### Calculated defect formation energy and maximum shift of a host atom for point defects in crystals that contain boron

For this exercise we calculated the defect formation energy and maximum shift of a host atom of 10 point defects in crystals that contain boron with SevenNet-0, using SevenNet 0.13.0, and collected the results in the table.

| crystal | crystal structure | defect | defect formation energy (eV) | max. shift of a host atom (Å) |
|---|---|---|---|---|
| MnB2 | P6/mmm | Mn vacancy, cell of 23 atoms | 1.1 | 0.01 |
| TaB | rock salt | B vacancy, cell of 31 atoms | -0.4 | 0.02 |
| WMoB4 | R3m | W-on-Mo antisite, cell of 24 atoms | 0.1 | 0.03 |
| ReB2 | P6_3/mmc | B vacancy, cell of 53 atoms | 0.6 | 0.05 |
| RuB2 | Pmmn | Ru vacancy, cell of 23 atoms | 1.8 | 0.08 |
| Ni2B | I4/mcm | Ni-on-B antisite, cell of 24 atoms | 2.3 | 0.14 |
| TaNbB2O8 | I-4m2 | Ta-on-B antisite (site 2 of 2), cell of 48 atoms | 3.1 | 0.32 |
| BC2N | P222_1 | N interstitial, −0.8% biaxial strain in the (010) plane, cell of 65 atoms | 5.1 | 0.62 |
| B2SbAs | R3m | B interstitial, cell of 29 atoms | 1.5 | 0.63 |
| AlB3P4 | P-43m | P interstitial, cell of 33 atoms | 2.1 | 1.91 |

In most cases, the crystal with the higher defect formation energy also has the larger maximum shift of a host atom. A counterexample is found in the Ni-on-B antisite in Ni2B and the B interstitial in B2SbAs: 2.3 eV against 1.5 eV in defect formation energy, so the Ni-on-B antisite in Ni2B has the higher defect formation energy, but 0.14 Å against 0.63 Å in maximum shift of a host atom, so its maximum shift of a host atom is smaller.

The Mn vacancy in MnB2 and the W-on-Mo antisite in WMoB4 likewise do not follow the pattern, because the Mn vacancy in MnB2 combines the higher defect formation energy (1.1 eV versus 0.1 eV) with a maximum shift of a host atom that is smaller (0.01 Å versus 0.03 Å). The defect formation energy ranges from -0.4 eV for the B vacancy in TaB to 5.1 eV for the N interstitial in BC2N. We treat the defects as neutral, and the defect energies are given for exchange of atoms with the pure elements.